Calculated densities of states near the Fermi level of crystals that contain rhenium

This table gives calculated densities of states near the Fermi level for 12 crystals that contain rhenium. The method is LDA, and the program is GPAW 26.7.0. The structures used here come from an earlier relaxation with PBE+D3(BJ). The mean atomic mass in the table follows from the formula alone and needs no calculation. Whether every crystal here can actually be made is not answered by these calculations. Some are known only on paper.

| crystal | structure | mean atomic mass (u) | DOS within 0.2 eV of the Fermi level (states/eV per atom) |
|---|---|---|---|
| TiReS4 | P-6m2 | 60.4 | 0.72 |
| Re2TeS3 | P3m1 | 99.4 | 0.81 |
| NbReTe2S2 | P-6m2 | 99.7 | 0.98 |
| ReTeSe | P6_3mc | 130.9 | 0.81 |
| ReSnSe3S | P3m1 | 95.6 | 0.58 |
| TaReTe2S2 | P-6m2 | 114.4 | 0.57 |
| ReSnSe2S2 | P3m1 | 87.8 | 0.49 |
| NbReTeS3 | P3m1 | 83.8 | 0.95 |
| HfReTe2S2 | P3m1 | 114.0 | 0.77 |
| ReSnSe4 | P-6m2 | 103.5 | 0.56 |
| NbReTe2Se2 | P3m1 | 115.4 | 0.80 |
| ReMoSe2S2 | P3m1 | 84.0 | 0.48 |

The density of states near the Fermi level ranges from 0.48 states/eV per atom for ReMoSe2S2 to 0.98 states/eV per atom for NbReTe2S2. No clear connection between the density of states near the Fermi level and the mean atomic mass appears among these crystals. A mean density of states near the Fermi level of 0.91 states/eV per atom holds for the 3 crystals that contain niobium, against 0.64 states/eV per atom for the rest.